## Comparison of net spin moment per atom and work function across films with (110) faces

The following values of net spin moment per atom and work function were computed for 9 films with (110) faces. All calculations were performed with PBEsol in VASP 6.6.1.

```
crystal         crystal structure                     film  net moment per atom (μB)  work function (eV)
TiAu(110)                    Pmma                    3.6 Å                       0.7                 4.0
BaMnAu2(110)               P4/mmm                    4.9 Å                       1.2                 2.7
MnAl(110)                  P4/mmm                    7.7 Å                       1.2                 4.6
Hf2Fe3Co5(110)                  –  10 Å, Hf at the surface                       1.3                 3.7
AlFe3(110)                  Fm-3m                    6.0 Å                       1.7                 4.8
Co(110)                       fcc                    7.3 Å                       1.7                 4.5
Fe3Ni2(110)                  C2/m                   11.2 Å                       1.8                 4.8
MnCo3(110)                 P4/mmm                    5.9 Å                       2.1                 4.8
EuO(110)                        –   9 Å, Eu at the surface                       3.5                 2.4
```

No clear relation between the work function and the net spin moment per atom can be seen in this table.